Results for crystals of four elements: band gap, longitudinal speed of sound and bulk modulus

For 11 crystals of four elements, the band gap, longitudinal speed of sound and bulk modulus were calculated with r2SCAN, using the unnamed plane-wave code. The values are collected below.

| crystal | structure | band gap (eV) | longitudinal speed of sound (km/s) | bulk modulus (GPa) |
|---|---|---|---|---|
| TiV2MoN4 | P3m1 | 0.00 | 9.6 | 334 |
| K2TaVO6 | Fm-3m | 0.97 | 8.0 | 201 |
| BaSrTi2O6 | Fm-3m | 2.21 | 7.9 | 185 |
| AlGa2InO6 | R3 | 3.44 | 7.5 | 218 |
| LuAlGa2O6 | R3 | 4.26 | 6.7 | 200 |
| BaZr2SnO6 | Pmm2 | 3.15 | 6.0 | 132 |
| ThLaRu6B4 | P6/mmm | 0.00 | 6.0 | 232 |
| YSc2InAs4 | I4/mmm | 0.00 | 5.2 | 83 |
| SiGe6Sn4C | Cm | 0.00 | 4.8 | 67 |
| K2NaSbS4 | I-42m | 2.66 | 3.3 | 20 |
| Cd3HgTe3S | R3m | 0.73 | 3.1 | 41 |

Crystals with a higher bulk modulus mostly have a higher longitudinal speed of sound as well, though not in every case. Compare ThLaRu6B4 and BaSrTi2O6: the bulk modulus is 232 GPa for ThLaRu6B4 and 185 GPa for BaSrTi2O6, while the longitudinal speed of sound is 6.0 km/s and 7.9 km/s. So here the higher bulk modulus goes with the lower longitudinal speed of sound. Averaged over the 5 crystals that contain oxygen, the longitudinal speed of sound is 7.2 km/s. Over the rest it is 5.3 km/s. No crystal here has a longitudinal speed of sound above that of TiV2MoN4, which is 9.6 km/s, and none has one below that of Cd3HgTe3S, which is 3.1 km/s.